Calculated volume per atom and density for crystals that contain nitrogen

For 7 crystals that contain nitrogen, the volume per atom and density were computed at the SCAN level with VASP. The table gives the results. Unlike the other columns, the mean atomic mass comes from the formula and not from the calculations.

| crystal | structure | mean atomic mass (u) | volume per atom (Å³) | density (g/cm³) |
|---|---|---|---|---|
| GaAlN2 | R-3m | 31.2 | 8.8 | 5.9 |
| ScGaN2 | P4/mmm | 35.7 | 10.6 | 5.6 |
| TiNb5N6 | Cmmm | 49.7 | 10.8 | 7.7 |
| ZrTiN2 | P-6m2 | 41.8 | 10.8 | 6.4 |
| Zr3Mo2N5 | R-3m | 53.6 | 11.2 | 7.9 |
| InBN2 | P-6m2 | 38.4 | 11.6 | 5.5 |
| Hf2CN | P4/mmm | 95.7 | 11.8 | 13.5 |

Crystals with a higher mean atomic mass mostly have a higher density as well. An exception appears between InBN2 (mean atomic mass 38.4 u, density 5.5 g/cm³) and GaAlN2 (mean atomic mass 31.2 u, density 5.9 g/cm³). The mean atomic mass is higher for InBN2, but its density is lower. The lower density of InBN2 relative to GaAlN2 comes from the room its atoms take up, 11.6 Å³ per atom versus 8.8 Å³, and this outweighs their higher mass. No crystal in the table exceeds the density of Hf2CN, and none falls below that of InBN2.